Calculated longitudinal speed of sound, Poisson's ratio and Young's modulus for crystals of space group Amm2

The table below lists the longitudinal speed of sound, Poisson's ratio and Young's modulus of 7 crystals of space group Amm2, all calculated with PET-OMat-S in UPET 0.3.1.

```
crystal    longitudinal speed of sound (km/s)  Poisson's ratio  Young's modulus (GPa)
TaReMoP3                                  6.0           0.2601                    302
TaMnB2                                    6.7           0.2127                    427
TaW2MoC4                                  6.9           0.2304                    555
W3MoSi7Ge                                 6.7           0.2021                    367
Co5NiP3                                   6.3           0.3414                    198
Pd5PtGe3                                  4.2           0.3889                    101
Al4SbAs3                                  5.4           0.2571                     89
```

If you sort by Poisson's ratio, Pd5PtGe3 comes out on top with 0.3889 and W3MoSi7Ge at the bottom with 0.2021. As a rough rule, crystals with a higher longitudinal speed of sound here tend to have a lower Poisson's ratio, though not in every case. For Co5NiP3 and Al4SbAs3, the longitudinal speed of sound is 6.3 km/s and 5.4 km/s, and the Poisson's ratio is 0.3414 and 0.2571. Here the crystal with the higher longitudinal speed of sound has the higher Poisson's ratio, against the tendency. Averaged over the 3 crystals that contain molybdenum, the Poisson's ratio comes to 0.2309, compared with 0.3000 for the remaining ones.